Computed density and Poisson's ratio for crystals of space group R3m

The values in the table are the density and Poisson's ratio of 10 crystals of space group R3m, each calculated with PET-MAD-S 1.6 in UPET 0.3.1.

```
crystal	density (g/cm³)	Poisson's ratio
Rb3KZnP2	2.69	0.32
AlCuSeS	4.17	0.30
Rb2SI3Br3	4.19	0.26
ScAl2InN4	5.55	0.24
Zn2Cd2Te3Se	5.62	0.32
Ga3In2N5	6.49	0.29
ZrTi2MoN4	6.84	0.29
VTlC2	7.95	0.37
GePb2C	8.20	0.31
ZrHf2Ti2N5	9.35	0.25
```

Among these crystals, ZrHf2Ti2N5 had the highest density, at 9.35 g/cm³, and Rb3KZnP2 the lowest, at 2.69 g/cm³. No clear link between the Poisson's ratio and the density emerged from these values.